We calculate the distance to the site's neighbours and change in volume per atom of 7 point defects in crystals that contain indium with r2SCAN, using the unnamed plane-wave code, and collect the values in the table below.

```
crystal,crystal structure,defect,mean distance to neighbours (Å),change in volume (%)
AlIn3BiAs3,Amm2,"Si-doped, cell of 32 atoms",2.533,-2.442
AlIn5Sb4N2,Pm,20% Ge,1.909,-1.448
GaIn3Te4,P-1,"Si-doped, cell of 32 atoms",2.978,-1.023
In3Pd2,P-3m1,5.56% Pb,2.816,1.001
Sc4Al2GaInN8,P2/m,"Ge-doped, cell of 32 atoms",2.170,1.392
Sc3InB,Pm-3m,"Ga-doped, cell of 35 atoms",2.549,3.154
NbInO4,P2/c,"Se-doped, cell of 24 atoms",2.467,7.159
```

The distance to the site's neighbours ranges from 1.909 Å for AlIn5Sb4N2 with 20% Ge to 2.978 Å for Si-doped GaIn3Te4. Sorting by change in volume per atom leaves the distance to the site's neighbours without a recognizable pattern. For the 3 crystals that contain aluminium, the mean distance to the site's neighbours comes to 2.204 Å. The remaining crystals average 2.703 Å.